Here we list maximum atomic spin moment and substitution energy for 13 silicon-doped crystals. The calculations used PBEsol and were run in GPAW 26.7.0.

| crystal | crystal structure | defect | max. spin moment of an atom (μB) | substitution energy (eV) |
|---|---|---|---|---|
| RbKAs2F12 | P-1 | Si-doped, cell of 32 atoms | 0.126 | -2.1 |
| ScRuBi2O6 | R3 | Si-doped, cell of 30 atoms | 0.725 | -2.0 |
| MoPO5 | P4/n | Si-doped, cell of 28 atoms | 0.599 | -1.4 |
| VZn2BAs4 | I-4 | Si-doped, cell of 32 atoms | 0.301 | -0.9 |
| AlFe3 | Fm-3m | Si-doped, cell of 32 atoms | 2.389 | -0.7 |
| Li3BS3 | Pnma | Si-doped, cell of 28 atoms | 0.216 | 0.6 |
| AlAuAsBr | Cc | Si-doped, cell of 32 atoms | 0.178 | 1.9 |
| Na3P | P6_3/mmc | Si-doped, cell of 24 atoms | 0.158 | 2.3 |
| Y2PF3 | Cmmm | Si-doped, cell of 24 atoms | 0.203 | 2.5 |
| MgAl2O4 | R3m | Si-doped, cell of 28 atoms | 0.289 | 3.8 |
| AlF3 | R-3c | Si-doped, cell of 32 atoms | 0.397 | 5.7 |
| La2O3 | P-3m1 | Si-doped, cell of 30 atoms | 0.444 | 8.4 |
| AlB5N6 | R3 | Si-doped, cell of 48 atoms | 0.234 | 11.0 |

The maximum atomic spin moment does not follow the substitution energy in any clear way in these data. Si-doped AlFe3 has the largest maximum atomic spin moment in the table, 2.389 μB. Si-doped RbKAs2F12 has the smallest maximum atomic spin moment, 0.126 μB.

The defects are neutral. Their energies are for atoms exchanged with the pure elements.